## Films with (001) faces compared by minimum direct gap, surface energy and electron affinity

Here 12 films with (001) faces are set side by side by their minimum direct gap, surface energy and electron affinity. Every value was computed with PBEsol using GPAW 26.7.0.

| crystal | crystal structure | film | minimum direct gap (eV) | surface energy (J/m²) | electron affinity (eV) |
|---|---|---|---|---|---|
| OsSe2(001) | Pa-3 | 8.9 Å | 0.3 | 1.4 | 4.56 |
| RuSe2(001) | Pa-3 | 8.9 Å | 0.6 | 1.2 | 4.37 |
| MgZn2O3(001) | Immm | 9.0 Å | 0.8 | 1.7 | 5.03 |
| CdBiS2Cl(001) | Pnma | 6.3 Å | 1.1 | 0.5 | 4.39 |
| BaS2(001) | Cmcm | 12.0 Å | 1.6 | 0.4 | 3.03 |
| TiO2(001) | I4_1/amd | 11.9 Å | 1.8 | 1.2 | 4.80 |
| Mg2ZnO3(001) | I4/mmm | 6.3 Å | 3.1 | 1.0 | 2.42 |
| ScTaO4(001) | C2/m | 19.5 Å | 3.6 | 0.7 | 3.36 |
| MgO(001) | rock salt | 8.4 Å | 3.6 | 1.0 | 1.65 |
| LaNbO4(001) | I4_1/a | 5.8 Å | 4.2 | 0.7 | 2.64 |
| SnF2(001) | P2_12_12_1 | 8.2 Å | 4.2 | 0.1 | 2.19 |
| KCl(001) | rock salt | 9.4 Å | 5.0 | 0.1 | 1.22 |

The 3 crystals in the table that contain magnesium have a mean surface energy of 1.2 J/m², compared with 0.7 J/m² for the rest. There is a general trend linking the two properties. Crystals whose surface energy is higher mostly have a minimum direct gap that is smaller. The trend does not always hold. MgO(001) has a higher surface energy than CdBiS2Cl(001) (1.0 J/m² against 0.5 J/m²), yet its minimum direct gap is larger: 3.6 eV compared with 1.1 eV.